**Rhodium vacancies: maximum shift of a host atom, density of states near the Fermi level and outward shift of the neighbours**

Calculations with PBEsol in the unnamed plane-wave code provided the maximum shift of a host atom, density of states near the Fermi level and outward shift of the neighbours of 8 rhodium vacancies, which are summarized in the table below.

| crystal | crystal structure | defect | max. shift of a host atom (Å) | DOS within 0.4 eV of the Fermi level (states/eV per atom) | mean outward shift of neighbours (Å) |
|---|---|---|---|---|---|
| TiMnRh2 | Heusler | Rh vacancy, cell of 31 atoms | 0.100 | 0.5 | -0.09 |
| Zr2Rh | I4/mcm | Rh vacancy, cell of 23 atoms | 0.028 | 1.3 | -0.03 |
| MnAl2FeRh4 | P4/mmm | Rh vacancy, cell of 31 atoms | 0.111 | 0.5 | -0.09 |
| Rh | fcc | Rh vacancy, cell of 26 atoms | 0.028 | 1.4 | -0.03 |
| Pt5Rh3 | I4/mmm | Rh vacancy (next to 10 Pt and 2 Rh), −0.5% biaxial strain in the (001) plane, cell of 31 atoms | 0.051 | 1.5 | -0.04 |
| RhMo | R-3m | Rh vacancy, −1% biaxial strain in the (0001) plane, cell of 31 atoms | 0.031 | 1.0 | -0.02 |
| Al5Rh2 | P6_3/mmc | Rh vacancy (9-fold site), cell of 27 atoms | 0.170 | 0.2 | -0.08 |
| HfRh3 | Cu3Au type | Rh vacancy, cell of 31 atoms | 0.052 | 1.0 | -0.01 |

There is a general tendency for the maximum shift of a host atom to be smaller in crystals whose density of states near the Fermi level is higher. Not every pair follows the rule. For the Rh vacancy in Pt5Rh3 the density of states near the Fermi level is 1.5 states/eV per atom and for the Rh vacancy in Zr2Rh it is 1.3 states/eV per atom, yet the maximum shift of a host atom of the Rh vacancy in Pt5Rh3 (0.051 Å) is larger than that of the Rh vacancy in Zr2Rh (0.028 Å).